All formation energy and mean nearest-neighbour distance values in the following table come from MACE-MPA-0 calculations in MACE. The table covers 6 crystals of space group C222_1.

```
crystal   formation energy (eV/atom)  mean nearest-neighbour distance (Å)
GaIn2As3                       −0.27                                 2.57
Lu3TaO7                        −3.63                                 2.08
Si3GeC2                         0.17                                 2.00
Ga2InAs3                       −0.30                                 2.53
GaIn2P3                        −0.29                                 2.47
GaIn2Sb3                       −0.13                                 2.75
```

The formation energy ranges from −3.63 eV/atom for Lu3TaO7 up to 0.17 eV/atom for Si3GeC2. Mean nearest-neighbour distance does not follow formation energy here in any way I can make out.